Computed distance to the site's neighbours and change in volume per atom for point defects in crystals that contain tellurium

Computed with r2SCAN (VASP): distance to the site's neighbours and change in volume per atom for 11 point defects in crystals that contain tellurium.

<table>
<tr><th>crystal</th><th>crystal structure</th><th>defect</th><th>mean distance to neighbours (Å)</th><th>change in volume (%)</th></tr>
<tr><td>Ag2Te</td><td>P2_1/c</td><td>12.5% Pb</td><td>3.234</td><td>6.97</td></tr>
<tr><td>Ca2TeSe</td><td>R3m</td><td>14.3% Br</td><td>3.080</td><td>0.63</td></tr>
<tr><td>Li3TlTe3</td><td>Pm-3m</td><td>Hg-doped, cell of 28 atoms</td><td>2.925</td><td>-1.58</td></tr>
<tr><td>HgCdTe2</td><td>P-4m2</td><td>25% In</td><td>2.881</td><td>2.27</td></tr>
<tr><td>ZnTe</td><td>zinc blende</td><td>Ga-doped, cell of 32 atoms</td><td>2.775</td><td>1.24</td></tr>
<tr><td>Zn2Cd3Te5</td><td>Imm2</td><td>20% Cl</td><td>2.639</td><td>-1.34</td></tr>
<tr><td>CdHgTeS</td><td>P3m1</td><td>25% V, +0.8% biaxial strain in the (0001) plane</td><td>2.609</td><td>-0.89</td></tr>
<tr><td>HgTe</td><td>zinc blende</td><td>12.5% As</td><td>2.582</td><td>-3.37</td></tr>
<tr><td>Cd2HgTe2Se</td><td>P3m1</td><td>12.5% As</td><td>2.577</td><td>-2.25</td></tr>
<tr><td>Te</td><td>P3_121</td><td>5.56% Be</td><td>2.448</td><td>-7.61</td></tr>
<tr><td>Zn6TeSe3S2</td><td>P3m1</td><td>P-doped, cell of 36 atoms</td><td>2.296</td><td>-0.89</td></tr>
</table>

Ag2Te with 12.5% Pb tops the table in distance to the site's neighbours with 3.234 Å, while P-doped Zn6TeSe3S2 sits at the bottom with 2.296 Å. Where the change in volume per atom is larger, the distance to the site's neighbours is mostly larger as well.

P-doped Zn6TeSe3S2 breaks the pattern relative to HgTe with 12.5% As, with a larger change in volume per atom (-0.89 % vs -3.37 %) but a smaller distance to the site's neighbours (2.296 Å vs 2.582 Å). CdHgTeS with 25% V is likewise an exception. Compared with Hg-doped Li3TlTe3, it has the larger change in volume per atom (-0.89 % against -1.58 %), while its distance to the site's neighbours (2.609 Å) is smaller than that of Hg-doped Li3TlTe3 (2.925 Å).